Here we collect the mean nearest-neighbour distance, work function and density of states near the Fermi level of 13 films with (001) faces. The values come from calculations with PBEsol, run in GPAW.

```
crystal,crystal structure,film,mean nearest-neighbour distance (Å),work function (eV),DOS within 0.2 eV of the Fermi level (states/eV per atom)
YP(001),rock salt,14.0 Å,2.7682,4.13,0.10
Pd(001),fcc,15.5 Å,2.7318,5.22,2.18
ScIn2Se3(001),–,"8 Å, In at the surface",2.7313,4.31,0.80
CuAuSn(001),–,"13 Å, Sn at the surface",2.7136,4.61,0.40
Rh(001),fcc,9.4 Å,2.6330,5.20,1.52
HfMoSi(001),Pnma,8.1 Å,2.5644,4.37,0.62
Ni(001),–,"9 Å, Ni at the surface",2.4168,5.07,1.67
Ni2Cu3(001),C2/m,10.6 Å,2.4160,4.82,0.92
V4GaS8(001),F-43m,14.4 Å,2.2796,5.27,0.53
NiSeS(001),P2_1/c,11.4 Å,2.2711,4.91,0.69
ZrTa2C3(001),I4/mmm,20.3 Å,2.2010,3.74,0.34
TaC(001),rock salt,11.1 Å,2.1731,3.73,0.33
Mg3Ni2O5(001),–,"10 Å, Ni at the surface",2.0686,4.60,0.26
```

Crystals with a higher density of states near the Fermi level mostly have a larger work function as well. Ni2Cu3(001) and V4GaS8(001) go against this trend. Ni2Cu3(001) has the higher density of states near the Fermi level of the two, 0.92 states/eV per atom against 0.53 states/eV per atom. Yet its work function is smaller: 4.82 eV against 5.27 eV. ScIn2Se3(001) likewise goes against the tendency when set beside CuAuSn(001). Its density of states near the Fermi level of 0.80 states/eV per atom exceeds the 0.40 states/eV per atom of CuAuSn(001). However, the work function of ScIn2Se3(001) is smaller: 4.31 eV, against 4.61 eV for CuAuSn(001). In this table, the density of states near the Fermi level of Pd(001) is the highest, at 2.18 states/eV per atom. That of YP(001) is the lowest, at 0.10 states/eV per atom.